Below are the density of states near the Fermi level and formation energy of 20 crystals that contain gold. All values come from calculations with r2SCAN in the unnamed code.

```json
[
  {"crystal": "Y3Zn2Au", "structure": "P4/mmm", "DOS within 0.2 eV of the Fermi level (states/eV per atom)": 0.686, "formation energy (eV/atom)": -0.588},
  {"crystal": "CuAuPd2", "structure": "P3m1", "DOS within 0.2 eV of the Fermi level (states/eV per atom)": 0.676, "formation energy (eV/atom)": -0.036},
  {"crystal": "AuPd2Sn", "structure": "P4/mmm", "DOS within 0.2 eV of the Fermi level (states/eV per atom)": 0.621, "formation energy (eV/atom)": -0.328},
  {"crystal": "Al2Ga2CoAu", "structure": "R-3m", "DOS within 0.2 eV of the Fermi level (states/eV per atom)": 0.486, "formation energy (eV/atom)": -0.276},
  {"crystal": "MgScAu2", "structure": "Heusler", "DOS within 0.2 eV of the Fermi level (states/eV per atom)": 0.476, "formation energy (eV/atom)": -0.790},
  {"crystal": "InAuPd2", "structure": "P3m1", "DOS within 0.2 eV of the Fermi level (states/eV per atom)": 0.442, "formation energy (eV/atom)": -0.092},
  {"crystal": "Al3Au", "structure": "P6_3/mmc", "DOS within 0.2 eV of the Fermi level (states/eV per atom)": 0.430, "formation energy (eV/atom)": 0.044},
  {"crystal": "In2Au2SnSb", "structure": "P-4m2", "DOS within 0.2 eV of the Fermi level (states/eV per atom)": 0.377, "formation energy (eV/atom)": -0.133},
  {"crystal": "InAu", "structure": "Cm", "DOS within 0.2 eV of the Fermi level (states/eV per atom)": 0.372, "formation energy (eV/atom)": -0.108},
  {"crystal": "CuAu2Pd3Sn2", "structure": "Pmm2", "DOS within 0.2 eV of the Fermi level (states/eV per atom)": 0.349, "formation energy (eV/atom)": -0.250},
  {"crystal": "AlCuAu", "structure": "half-Heusler", "DOS within 0.2 eV of the Fermi level (states/eV per atom)": 0.347, "formation energy (eV/atom)": -0.101},
  {"crystal": "AgAu2Pt", "structure": "P-6m2", "DOS within 0.2 eV of the Fermi level (states/eV per atom)": 0.344, "formation energy (eV/atom)": -0.008},
  {"crystal": "In2Cu3Au3", "structure": "Amm2", "DOS within 0.2 eV of the Fermi level (states/eV per atom)": 0.322, "formation energy (eV/atom)": -0.060},
  {"crystal": "AlAu", "structure": "CsCl type", "DOS within 0.2 eV of the Fermi level (states/eV per atom)": 0.311, "formation energy (eV/atom)": -0.235},
  {"crystal": "CuAu3", "structure": "Cmmm", "DOS within 0.2 eV of the Fermi level (states/eV per atom)": 0.284, "formation energy (eV/atom)": 0.012},
  {"crystal": "AgAu2Pd", "structure": "F-43m", "DOS within 0.2 eV of the Fermi level (states/eV per atom)": 0.270, "formation energy (eV/atom)": -0.084},
  {"crystal": "AlAu2", "structure": "P6_3/mmc", "DOS within 0.2 eV of the Fermi level (states/eV per atom)": 0.219, "formation energy (eV/atom)": -0.244},
  {"crystal": "Al3AuRu2", "structure": "P4/mmm", "DOS within 0.2 eV of the Fermi level (states/eV per atom)": 0.208, "formation energy (eV/atom)": -0.698},
  {"crystal": "LuAuSeS", "structure": "I4_1md", "DOS within 0.2 eV of the Fermi level (states/eV per atom)": 0.194, "formation energy (eV/atom)": -1.199},
  {"crystal": "ZnAu2SnTe4", "structure": "I-42m", "DOS within 0.2 eV of the Fermi level (states/eV per atom)": 0.122, "formation energy (eV/atom)": -0.192}
]
```

In this table, the density of states near the Fermi level and the formation energy show no clear relation to each other. Compare Y3Zn2Au and CuAuPd2. With a density of states near the Fermi level of 0.686 states/eV per atom and 0.676 states/eV per atom, they are almost alike in this respect, yet the formation energy is −0.588 eV/atom for Y3Zn2Au and −0.036 eV/atom for CuAuPd2. Of the crystals in the table, Al3Au has the highest formation energy (0.044 eV/atom) and LuAuSeS has the lowest formation energy (−1.199 eV/atom).